## Crystals that contain barium: computed volumes per atom

Here are the calculated volumes per atom for 11 crystals that contain barium, obtained with WC in SIESTA. For completeness: the mean atomic mass is derived from the formula alone.

```
crystal             mean atomic mass (u)  volume per atom (Å³)
BaMnSb2 (I4/mmm)                   108.9                 29.03
BaCa2PbO (P4/mmm)                   88.1                 25.95
BaCrTeS (Pmm2)                      87.2                 27.82
Ba2HfPbO6 (P4/mmm)                  75.6                 15.14
BaCuSeF (P4/nmm)                    74.7                 19.58
BaHfO2F2 (R3m)                      64.3                 14.32
BaZr2PbO6 (Amm2)                    62.3                 14.60
BaTiS3 (P4mm)                       56.3                 21.75
BaNaSi4 (P2/m)                      45.4                 23.55
BaCaO4 (Cmmm)                       40.2                 14.29
BaCaTi2O6 (Fm-3m)                   36.9                 12.06
```

- Crystals with a larger volume per atom mostly have a higher mean atomic mass as well, though not without exceptions.
- Compare BaNaSi4 with Ba2HfPbO6: volume per atom 23.55 Å³ against 15.14 Å³, mean atomic mass 45.4 u against 75.6 u. The volume per atom of BaNaSi4 is larger, and still its mean atomic mass is lower.
- The mean volume per atom is 16.06 Å³ for the 6 crystals that contain oxygen and 24.35 Å³ for the remainder.
- Of the crystals in the table, BaMnSb2 has the largest volume per atom, 29.03 Å³, and BaCaTi2O6 the smallest volume per atom, 12.06 Å³.